**Crystals of three elements: mean nearest-neighbour distance, elastic constant C12, elastic constant C11 and elastic constant C33**

The table below lists the mean nearest-neighbour distance, elastic constant C12, elastic constant C11 and elastic constant C33 of 8 crystals of three elements, all calculated with r2SCAN in the unnamed plane-wave code.

| crystal | structure | mean nearest-neighbour distance (Å) | C12 (GPa) | C11 (GPa) | C33 (GPa) |
|---|---|---|---|---|---|
| TiSi2C3 | I-4m2 | 1.92 | 44.6 | 424 | 344 |
| Mg3ZnIn2 | P-62m | 2.98 | 37.6 | 63 | 93 |
| Al2CuRh | P4/mmm | 2.57 | 132.3 | 238 | 214 |
| TaNbW2 | P4/mmm | 2.79 | 223.9 | 340 | 383 |
| Sn2SeS | P4/mmm | 2.96 | 56.1 | 96 | 138 |
| NbCo6W | P-6m2 | 2.46 | 194.8 | 487 | 538 |
| ZrHf3N4 | P-6m2 | 2.27 | 151.2 | 542 | 575 |
| Zn2CdS3 | P6_3mc | 2.36 | 52.4 | 104 | 137 |

Crystals with a larger mean nearest-neighbour distance tend to have a lower elastic constant C11, though there are exceptions. Exceptions exist. Take TaNbW2: its mean nearest-neighbour distance, 2.79 Å, is larger than that of Zn2CdS3, 2.36 Å. Yet its elastic constant C11, 340 GPa, is higher than that of Zn2CdS3, 104 GPa. The largest mean nearest-neighbour distance in the table belongs to Mg3ZnIn2 (2.98 Å). The smallest mean nearest-neighbour distance belongs to TiSi2C3 (1.92 Å).